For 18 crystals of space group Immm that contain oxygen, we calculated the band gap and formation energy with r2SCAN, using GPAW. The results are collected in the table below. Keep in mind that the mean atomic mass comes from the formula alone, not from the calculations.

```
crystal    band gap (eV)  formation energy (eV/atom)  mean atomic mass (u)
PdPb2O3             0.00                     −0.8462                    95
Ir3RuO8             0.00                     −1.0241                    67
TiNb3O8             0.00                     −2.9083                    38
Sr2CuSO2            0.00                     −1.8381                    50
Sr2CuS2O            0.00                     −1.8228                    53
HfNb3O8             0.00                     −2.9692                    49
IrW3O8              0.00                     −1.7489                    73
NbV2SnO8            0.00                     −2.4693                    37
RuGe3O8             0.81                     −1.6443                    37
ZrGe2O6             1.21                     −1.8750                    37
Sr2NiTeO6           1.64                     −1.9612                    46
ZrHfSi2O8           2.22                     −3.0754                    38
Sc2TaNbO8           2.70                     −3.3779                    41
ZrSi2O6             2.77                     −2.3435                    27
Y2TaNbO8            2.79                     −3.3658                    48
Lu2TaNbO8           2.81                     −3.3608                    63
HfSiSn2O8           2.95                     −2.4730                    48
Hf3SiO8             3.31                     −3.4058                    58
```

In most cases, the crystal with the higher formation energy has the smaller band gap. Compare ZrGe2O6 and HfNb3O8: ZrGe2O6 has a higher formation energy, −1.8750 eV/atom against −2.9692 eV/atom, and still its band gap of 1.21 eV is larger than the 0.00 eV of HfNb3O8. PdPb2O3 has the highest formation energy in the table, −0.8462 eV/atom, and Hf3SiO8 the lowest, −3.4058 eV/atom. Although the formation energy of NbV2SnO8 (−2.4693 eV/atom) is close to that of HfSiSn2O8 (−2.4730 eV/atom), their band gap differs clearly, 0.00 eV for NbV2SnO8 and 2.95 eV for HfSiSn2O8.